**Results for crystals that contain hafnium: maximum zone-centre phonon frequency without LO shift, elastic constant C13 and elastic constant C12**

The table below lists maximum zone-centre phonon frequency without LO shift, elastic constant C13 and elastic constant C12 for 11 crystals that contain hafnium, all calculated with MACE-MPA-0+D3(BJ) in MACE.

| crystal | max. phonon at Γ, no LO shift (cm⁻¹) | C13 (GPa) | C12 (GPa) |
|---|---|---|---|
| BaSr2Hf3O9 (P-3m1) | 810.93 | 109 | 98 |
| Sr2ZrHfO6 (P4/m) | 764.71 | 96 | 90 |
| Hf3PtSe5S3 (P3m1) | 309.86 | 17 | 32 |
| CaHfAl2O6 (P4/mmm) | 841.94 | 114 | 129 |
| ZrHfTiSiSe8 (I-4) | 317.64 | 51 | 106 |
| ZrHfO4 (P-4m2) | 641.96 | 65 | 240 |
| HfGeO4 (P-42_1m) | 801.14 | 137 | 170 |
| Hf2TiNbO8 (I-42m) | 682.35 | 122 | 150 |
| ZrHfO4 (I-4m2) | 569.06 | 122 | 106 |
| Zr2Hf3Se10 (P-3m1) | 231.03 | 5 | 14 |
| ZrHfGe2O8 (I-4) | 743.48 | 141 | 153 |

The elastic constant C13 runs from 5 GPa for Zr2Hf3Se10 up to 141 GPa for ZrHfGe2O8. The elastic constant C12 and the elastic constant C13 tend to go up together: where the elastic constant C12 is higher, the elastic constant C13 is mostly higher as well. The tendency does not hold for ZrHfO4 (P-4m2) compared with ZrHfO4 (I-4m2). Although the elastic constant C12 of ZrHfO4 (P-4m2) is higher, at 240 GPa against 106 GPa, its elastic constant C13 of 65 GPa is lower than the 122 GPa of ZrHfO4 (I-4m2). A word of caution: some of these crystals exist only on paper. Calculations of this kind don't show whether all of them can be made.